# Calculated density and volume per atom for crystals with the half-Heusler structure

Using UPET at the PET-OMAD-S level, we computed the density and volume per atom of 8 crystals with the half-Heusler structure. The table collects these results. The column with the mean atomic mass comes straight from the formula, not from the calculations.

```
crystal  density (g/cm³)  volume per atom (Å³)  mean atomic mass (u)
LiHgN               9.30                 13.19                    74
TiNiGe              6.80                 14.59                    60
LiZnAs              4.81                 16.93                    49
AlInCu              6.32                 17.98                    68
NbFeBi             10.96                 18.06                   119
ZrPdGe              7.94                 18.83                    90
LiAuSb              8.55                 21.08                   109
InAuBi             11.11                 25.95                   174
```

- No crystal in the table exceeds InAuBi in density (11.11 g/cm³), and none falls below LiZnAs (4.81 g/cm³).
- Crystals with a higher mean atomic mass mostly have a higher density as well, although this is a tendency rather than a strict rule.
- Compare AlInCu with TiNiGe. Although AlInCu has the higher mean atomic mass of the two (68 u against 60 u), its density of 6.32 g/cm³ is lower than the 6.80 g/cm³ of TiNiGe.
- The lower density of AlInCu comes from how much space its atoms occupy. Its volume per atom is 17.98 Å³, compared with 14.59 Å³ for TiNiGe, and this outweighs its heavier atoms. Because density is mean atomic mass over volume per atom, nothing more is needed to explain the result.